We used SevenNet with SevenNet-l3i5 to calculate the Young's modulus and density of 16 crystals of space group Pm that contain copper. The table shows what came out.

```
crystal,Young's modulus (GPa),density (g/cm³)
Mg3CdCu2Te6,30.12,4.662
MgCu3O4,43.13,5.042
Cu4BiAs3S4,45.22,5.401
Zr2CoCu,45.52,7.419
Cu9Ag3Sn4,48.41,9.045
MgZnCdCuO4,69.99,5.138
NiCu8Ag6Pt,89.01,10.106
Cd3CuSn2O8,98.44,7.016
CoCu4Ag,112.53,9.127
Cu4AgIr,113.52,11.461
ZnGa2In2CuO8,121.25,6.134
CoNiCuGe2,134.89,8.339
Co8CuAg2Ir,137.42,10.301
Co2CuAg2Ir7,146.16,17.068
Co3CuAg2Ir6,176.79,16.122
CuAg2Ir9,194.33,18.647
```

Crystals with a higher Young's modulus mostly also have a higher density. ZnGa2In2CuO8 and Cu9Ag3Sn4 depart from this pattern. The Young's modulus is higher for ZnGa2In2CuO8 (121.25 GPa) than for Cu9Ag3Sn4 (48.41 GPa), yet the density of ZnGa2In2CuO8, at 6.134 g/cm³, is lower than the 9.045 g/cm³ found for Cu9Ag3Sn4. Likewise, for CoNiCuGe2 and NiCu8Ag6Pt the Young's modulus is higher for CoNiCuGe2 (134.89 GPa against 89.01 GPa), but the density does not go along with it: 8.339 g/cm³ for CoNiCuGe2 is lower than 10.106 g/cm³ for NiCu8Ag6Pt. On average, the Young's modulus is 153.64 GPa for the 5 crystals that contain iridium and 76.23 GPa for the rest.